# Elastic constant C11, elastic constant C44, mean nearest-neighbour distance and elastic constant C12 for a set of crystals of space group P3m1

The following table gives the calculated elastic constant C11, elastic constant C44, mean nearest-neighbour distance and elastic constant C12 for each of 7 crystals of space group P3m1. All values were obtained with PET-MAD-S 1.6 in UPET.

\begin{tabular}{lrrrr}
\hline
crystal & C11 (GPa) & C44 (GPa) & mean nearest-neighbour distance (Å) & C12 (GPa) \\
\hline
LiInTe2 & 44.47 & 5.1 & 2.730 & 21 \\
Cd2HgTe3 & 54.47 & 6.8 & 2.838 & 31 \\
Ga2In4Sb3P3 & 82.43 & 23.8 & 2.577 & 32 \\
InCuTe2 & 72.22 & 11.8 & 2.649 & 36 \\
Cd2HgSe3 & 71.62 & 12.3 & 2.661 & 38 \\
Cd2HgS3 & 82.55 & 11.4 & 2.550 & 50 \\
TiTaAl2 & 112.42 & 21.2 & 2.821 & 199 \\
\hline
\end{tabular}

Of the crystals in the table, Ga2In4Sb3P3 has the highest elastic constant C44, at 23.8 GPa, and LiInTe2 the lowest, at 5.1 GPa. A general tendency may be observed here: the higher the elastic constant C11, the higher, as a rule, the elastic constant C44. One exception is Cd2HgS3. Its elastic constant C11 of 82.55 GPa exceeds the 71.62 GPa of Cd2HgSe3, while its elastic constant C44, at 11.4 GPa, is lower than that of Cd2HgSe3, at 12.3 GPa. The 3 crystals that contain tellurium have a mean elastic constant C44 of 7.9 GPa, the others one of 17.2 GPa. The elastic constant C11 hardly distinguishes Ga2In4Sb3P3 (82.43 GPa) from Cd2HgS3 (82.55 GPa). The elastic constant C44, however, does: 23.8 GPa for Ga2In4Sb3P3, 11.4 GPa for Cd2HgS3. Consider the series Cd2HgS3 11.4 GPa, Cd2HgSe3 12.3 GPa, Cd2HgTe3 6.8 GPa. Only one element is exchanged, moving down a group, yet the elastic constant C44 does not change in one direction.